This entry collects band gap, density and lattice parameter a of 15 crystals of space group P312, each obtained with r2SCAN in VASP 6.6.1.

```json
[
  {"crystal": "SrHf2Si6PbO18", "band gap (eV)": 4.57, "density (g/cm³)": 4.827, "a (Å)": 6.625},
  {"crystal": "TiSnO4", "band gap (eV)": 3.99, "density (g/cm³)": 2.596, "a (Å)": 5.848},
  {"crystal": "CaTiMoO6", "band gap (eV)": 3.00, "density (g/cm³)": 4.089, "a (Å)": 5.124},
  {"crystal": "CaHfMoO6", "band gap (eV)": 2.98, "density (g/cm³)": 5.704, "a (Å)": 5.290},
  {"crystal": "GeSn3O8", "band gap (eV)": 2.81, "density (g/cm³)": 3.462, "a (Å)": 5.533},
  {"crystal": "KMgNiIO6", "band gap (eV)": 2.47, "density (g/cm³)": 3.811, "a (Å)": 5.184},
  {"crystal": "CdMoSnO6", "band gap (eV)": 2.20, "density (g/cm³)": 6.093, "a (Å)": 5.292},
  {"crystal": "HgSbAsO6", "band gap (eV)": 1.14, "density (g/cm³)": 7.316, "a (Å)": 5.095},
  {"crystal": "Hf6CO", "band gap (eV)": 0.00, "density (g/cm³)": 12.994, "a (Å)": 5.579},
  {"crystal": "ZrHfMo4N6", "band gap (eV)": 0.00, "density (g/cm³)": 9.594, "a (Å)": 5.062},
  {"crystal": "TaAl7Rh3W", "band gap (eV)": 0.00, "density (g/cm³)": 7.993, "a (Å)": 4.910},
  {"crystal": "TaNbAl10", "band gap (eV)": 0.00, "density (g/cm³)": 4.720, "a (Å)": 4.966},
  {"crystal": "Al10WMo", "band gap (eV)": 0.00, "density (g/cm³)": 5.042, "a (Å)": 4.865},
  {"crystal": "Sn6CO", "band gap (eV)": 0.00, "density (g/cm³)": 7.064, "a (Å)": 6.016},
  {"crystal": "BaWMoO6", "band gap (eV)": 0.00, "density (g/cm³)": 6.112, "a (Å)": 5.367}
]
```

CdMoSnO6 and BaWMoO6 nearly match in density, at 6.093 g/cm³ and 6.112 g/cm³, while their band gaps of 2.20 eV and 0.00 eV are well apart. A higher density generally goes with a smaller band gap across these crystals. SrHf2Si6PbO18 and GeSn3O8 go against this tendency: SrHf2Si6PbO18 has the higher density (4.827 g/cm³ against 3.462 g/cm³), yet its band gap is larger (4.57 eV against 2.81 eV). The calculations cover crystals that may never have been made. They do not show which of them can be prepared.